The table lists maximum atomic spin moments for 9 crystals of four elements, calculated with PBEsol in SIESTA 5.4.2. The crystal structures used here had been relaxed beforehand with r2SCAN. The mean atomic mass is not a result of the calculations, but follows directly from the chemical formula.

| crystal | structure | mean atomic mass (u) | max. spin moment of an atom (μB) |
|---|---|---|---|
| Ba2NbFeO6 | Fm-3m | 52 | 4.0 |
| MgFe4NiO8 | R3m | 31 | 3.9 |
| FeHSeO | Pm | 38 | 3.5 |
| Ba2GaOsO6 | Fm-3m | 63 | 1.7 |
| AlFe6SnC2 | P4/mmm | 50 | 1.7 |
| Ta6VSiC4 | P-6m2 | 101 | 1.6 |
| Ca2ZrRuO6 | P4/mmm | 37 | 1.3 |
| Ba2TaRuO6 | P4/mmm | 65 | 0.6 |
| BaSrCu6O8 | Immm | 46 | 0.0 |

Of all the entries, Ba2NbFeO6 reaches the largest maximum atomic spin moment and BaSrCu6O8 the smallest, with 4.0 μB and 0.0 μB respectively. Within this set, there is no evident tendency linking maximum atomic spin moment with mean atomic mass. Among the 4 crystals that contain iron, the maximum atomic spin moment averages 3.3 μB. For the remaining crystals, the average is 1.0 μB.

It should be kept in mind that these calculations say nothing about whether each crystal can actually be made. Some of them are known only on paper.